# A comparison of volume per atom and density in crystals that contain scandium

Calculations with SevenNet-0 in SevenNet provided the volume per atom and density of 9 crystals that contain scandium, which are presented in the following table. The mean atomic mass is determined by the formula of each crystal and is therefore independent of the calculations.

```
crystal             volume per atom (Å³)  mean atomic mass (u)  density (g/cm³)
ScTaSn2O6 (Pmm2)                   14.25                  55.9              6.5
La3ScO6 (P3m1)                     15.31                  55.8              6.0
LaScTiSnO6 (F-43m)                 12.92                  44.6              5.7
LuScAlGaO6 (R3)                    10.81                  41.3              6.3
Sc2CuS4 (I4/mmm)                   18.81                  40.2              3.6
ScGaCu2O4 (P312)                   12.28                  38.2              5.2
ScAl4GaIn2O12 (P1)                 11.60                  32.2              4.6
YScSi2O7 (C2/c)                    12.66                  27.5              3.6
NaLiSc2O4 (C2/m)                   11.34                  23.0              3.4
```

With a density of 6.5 g/cm³, ScTaSn2O6 stands at the top of the set. NaLiSc2O4 stands at the bottom, with 3.4 g/cm³. On the whole, a higher density is accompanied by a higher mean atomic mass. ScAl4GaIn2O12 and Sc2CuS4 go against this tendency. ScAl4GaIn2O12 has the higher density of the two (4.6 g/cm³ against 3.6 g/cm³). Yet its mean atomic mass is lower: 32.2 u against 40.2 u. The heavier atoms of Sc2CuS4 are offset by the volume they occupy, 18.81 Å³ per atom against 11.60 Å³ for ScAl4GaIn2O12. For this reason Sc2CuS4 is the less dense crystal.